The shear modulus and bulk modulus of 12 crystals that contain yttrium, calculated at the PET-MAD-S 1.6 level with UPET, are listed in the table. Mean atomic masses were obtained from the formulae rather than from the calculations. Calculations of this kind do not indicate whether all of the listed crystals can be prepared, and some have been proposed only in theory.

| crystal | structure | shear modulus (GPa) | mean atomic mass (u) | bulk modulus (GPa) |
|---|---|---|---|---|
| YSb | rock salt | 35.9 | 105.33 | 59 |
| KYCdAs2 | Cmc2_1 | 24.4 | 78.05 | 47 |
| Y4Al4SiGe3 | Amm2 | 56.6 | 59.13 | 82 |
| Y3InN4 | Pm-3m | 114.5 | 54.70 | 158 |
| Y2Nb2SeSN4 | P3m1 | 51.5 | 53.07 | 154 |
| YScIn2N4 | R-3m | 109.8 | 52.44 | 176 |
| YFe2Si2 | I4/mmm | 73.9 | 51.35 | 133 |
| YGa2InN4 | P2/m | 82.5 | 49.90 | 195 |
| LuYF6 | Fm-3m | 30.0 | 47.23 | 82 |
| Y2MgGeS6 | P-6m2 | 13.8 | 46.71 | 63 |
| YSc2InN4 | P2/m | 120.7 | 43.71 | 176 |
| YSc2N3 | C2/m | 140.3 | 36.81 | 167 |

Crystals with a higher shear modulus tend to show a higher bulk modulus as well. An exception is provided by YSc2N3 and YGa2InN4: YSc2N3 has the higher shear modulus (140.3 GPa against 82.5 GPa), yet its bulk modulus is lower (167 GPa against 195 GPa). Among the crystals listed, YSc2N3 exhibits the highest shear modulus, at 140.3 GPa, while Y2MgGeS6 exhibits the lowest, at 13.8 GPa. When the crystals are divided according to whether they contain scandium, mean shear moduli of 123.6 GPa (for the 3 that do) and 53.7 GPa (for the others) are obtained.